# A worked example: interlayer binding energy, minimum direct gap, mean nearest-neighbour distance and layer spacing in sheets that contain selenium

Each row of the table is one of 6 sheets that contain selenium, and the columns give the interlayer binding energy, minimum direct gap, mean nearest-neighbour distance and layer spacing. These values were obtained by calculation with rev-vdW-DF2 in VASP 6.6.1.

```
crystal                              form  binding energy of the two layers (J/m²)  minimum direct gap (eV)  mean nearest-neighbour distance (Å)  layer spacing (Å)
BiSbSe3           turned 180°, Se over Sb                                   0.3188                    0.463                                 2.88              9.719
PbSe        turned 180°, Pb over a hollow                                   0.2991                    0.610                                 2.82              4.380
Ge2BiSbSe5           parallel, Se over Se                                   0.1906                    0.614                                 2.82             17.116
Ga2TeSe        parallel, Se over a hollow                                   0.2431                    0.804                                 2.52              8.243
MoSe2                parallel, Se over Se                                   0.2280                    1.488                                 2.54              7.145
GeSe                 parallel, Ge over Ge                                   0.2501                    1.674                                 2.56              4.606
```

There is a tendency here, though not a strict law. A larger minimum direct gap generally goes with a smaller mean nearest-neighbour distance. The trend breaks for GeSe and Ga2TeSe: GeSe has a larger minimum direct gap (1.674 eV, against 0.804 eV for Ga2TeSe), but the mean nearest-neighbour distance of GeSe is larger, at 2.56 Å against 2.52 Å. Scanning the mean nearest-neighbour distance column, you will find the largest value for BiSbSe3, at 2.88 Å, and the smallest for Ga2TeSe, at 2.52 Å.